For 11 point defects in crystals that contain tellurium, substitution energy, distance to the site's neighbours and change in volume per atom were calculated with PBE, using GPAW.

| crystal | crystal structure | defect | substitution energy (eV) | mean distance to neighbours (Å) | change in volume (%) |
|---|---|---|---|---|---|
| ZnCd3Te4 | P-43m | Se-doped, cell of 32 atoms | -0.29 | 2.668 | -1.21 |
| CdTe | zinc blende | Se-doped, cell of 32 atoms | -0.26 | 2.714 | -1.18 |
| CuBiTeO | P4/nmm | F-doped, cell of 32 atoms | -0.17 | 2.526 | 0.51 |
| Ge2SnTe2Se | P3m1 | Ga-doped, cell of 24 atoms | -0.11 | 2.930 | -0.58 |
| WTeO6 | R-3 | Nb-doped, +1% biaxial strain in the (0001) plane, cell of 32 atoms | -0.02 | 1.959 | 1.02 |
| Ca3TeC | Pm-3m | Bi-doped, cell of 35 atoms | 0.63 | 3.518 | -0.21 |
| Ge4TeSe2S | R3m | As-doped, cell of 32 atoms | 0.82 | 2.621 | -1.45 |
| ZnCdTeSe | P3m1 | Ga-doped, cell of 32 atoms | 0.85 | 2.679 | 1.44 |
| ZnHg4Te5 | R3m | Sb-doped, cell of 30 atoms | 0.89 | 2.762 | -0.38 |
| ZnTe | zinc blende | In-doped, cell of 32 atoms | 1.22 | 2.936 | 2.59 |
| Ga7Te10 | R32 | Si-doped, cell of 34 atoms | 1.56 | 2.597 | -0.20 |

The distance to the site's neighbours is largest for Bi-doped Ca3TeC, at 3.518 Å, and smallest for Nb-doped WTeO6, at 1.959 Å. The distance to the site's neighbours does not follow the substitution energy in any clear way here. Neutral defects only. Atoms are exchanged with the pure elements.